## Calculation of ionisation energy and minimum direct gap for films with (11-20) faces

The table lists the ionisation energy and minimum direct gap of 8 films with (11-20) faces, as calculated at the revPBE+D3(BJ) level with VASP 6.6.1. The geometries used were obtained from a preceding relaxation with PBEsol.

| crystal | crystal structure | film | ionisation energy (eV) | minimum direct gap (eV) |
|---|---|---|---|---|
| GaInN2(11-20) | P3m1 | 6.7 Å | 5.31 | 1.02 |
| KHgSb(11-20) | P6_3/mmc | 7.2 Å | 3.73 | 0.32 |
| Li2AlAuAs2(11-20) | R3m | 8.5 Å | 3.95 | 0.93 |
| AlAuTe2(11-20) | R3m | 4.5 Å | 5.37 | 2.05 |
| Al4SbAsP2(11-20) | R3m | 8.0 Å | 5.09 | 1.21 |
| Ca2BrCl3(11-20) | P-6m2 | 9.4 Å | 6.03 | 4.26 |
| GaInP2(11-20) | P3m1 | 8.0 Å | 5.34 | 1.90 |
| CaLiGaAs2(11-20) | P3m1 | 8.3 Å | 4.02 | 0.72 |

Among the crystals listed, the ionisation energy is highest for Ca2BrCl3(11-20), at 6.03 eV, and lowest for KHgSb(11-20), at 3.73 eV. Crystals with a higher ionisation energy tend to have a larger minimum direct gap as well. A departure from this tendency is seen for GaInN2(11-20) and Al4SbAsP2(11-20). Although the ionisation energy of GaInN2(11-20) (5.31 eV) is higher than that of Al4SbAsP2(11-20) (5.09 eV), its minimum direct gap is smaller, at 1.02 eV against 1.21 eV. A mean ionisation energy of 4.35 eV is obtained for the 3 crystals that contain arsenic, compared with 5.16 eV for the rest.